**Table of density of states near the Fermi level and work function for films that contain silicon**

I calculated the density of states near the Fermi level and work function of 20 films that contain silicon with r2SCAN+rVV10 in the unnamed code, and the table below lists the results.

```
crystal             crystal structure                     film  DOS within 0.2 eV of the Fermi level (states/eV per atom)  work function (eV)
HfTiSi2Ge2(110)                  F222                   10.7 Å                                                        0.4               4.129
NiPdSiGe(001)                  P2_1/m                   12.0 Å                                                        0.4               4.744
NiSi(100)                        Pmmn                    8.8 Å                                                        0.4               4.928
Hf2TaSi2(100)                  P4/mbm                   16.9 Å                                                        0.6               4.061
Si2Pb3C(100)                    I-4m2                    4.1 Å                                                        0.2               4.660
NiPtSiGe(010)                  P2_1/m                    5.3 Å                                                        0.5               4.854
CoNi2IrSi4(010)                     –  12 Å, Co at the surface                                                        0.4               4.577
Zr2TaSiC4(11-20)                 P3m1                    8.5 Å                                                        0.3               3.254
Co3Si(0001)                  P6_3/mmc                    3.9 Å                                                        1.7               4.968
ZrNi2Si2(100)                  I4/mmm                    7.5 Å                                                        0.8               4.688
Ti2CoNi2Si4(11-20)               P3m1                    7.7 Å                                                        0.6               4.481
Ni3Si(311)                 Cu3Au type                    5.2 Å                                                        0.8               4.722
Co2NiSi6(11-20)                 P-3m1                    5.6 Å                                                        0.5               4.972
NiPtSi2(010)                   Pmc2_1                   11.6 Å                                                        0.5               4.767
CoPtSi4(11-20)                   R-3m                    5.8 Å                                                        0.4               5.005
CoNi2Si6(100)                    Immm                    7.6 Å                                                        0.3               5.043
CoAuSi2(100)                   Pmn2_1                    3.5 Å                                                        0.3               4.901
TiSi(100)                        Cmmm                    9.0 Å                                                        0.7               3.949
NiIrSi2(010)                        –  12 Å, Ir at the surface                                                        0.3               4.797
NiRuSi4(101)                   P4/mmm                    6.4 Å                                                        0.4               5.173
```

The work function of NiRuSi4(101), 5.173 eV, is the largest work function here, while that of Zr2TaSiC4(11-20), 3.254 eV, is the smallest work function. The density of states near the Fermi level does not follow the work function in any obvious way here.